For 14 crystals of space group P3m1, the mean nearest-neighbour distance, elastic constant C11 and Poisson's ratio listed in the table are results of calculations carried out with LAMMPS at the Stillinger-Weber level.

```
crystal,mean nearest-neighbour distance (Å),C11 (GPa),Poisson's ratio
Zn4Hg2SeS5,2.386,118.68,0.359
Hg2TeS,2.603,68.90,0.357
Zn5CdTe3S3,2.464,154.78,0.338
Zn2HgTe3,2.662,79.50,0.336
Zn3TeSeS,2.455,163.29,0.331
Zn2TeS,2.440,173.43,0.330
Zn4Te2SeS,2.475,152.84,0.324
Zn4TeSe2S,2.449,150.97,0.321
Zn2CdTe3,2.663,84.87,0.318
Zn3CdSe2S2,2.421,118.43,0.312
ZnCd2Te3,2.716,79.93,0.311
Cd2HgTe2Se,2.706,75.29,0.306
CdZnS2,2.385,138.43,0.292
Cd2TeS,2.599,81.09,0.272
```

The Poisson's ratio spans the range from 0.272 for Cd2TeS to 0.359 for Zn4Hg2SeS5. The Poisson's ratios do not follow the elastic constants C11 in any recognisable way across these crystals. Averaged over the 7 crystals that contain cadmium, the Poisson's ratio is 0.307, while the other crystals average 0.337. In the sequence Zn2TeS 0.330, Cd2TeS 0.272, Hg2TeS 0.357, which differs only in one element taken from successive rows of a group, the Poisson's ratio goes up at some steps and down at others.

Some of the crystals considered here exist only on paper, and calculations of this kind do not reveal whether all of them can be made.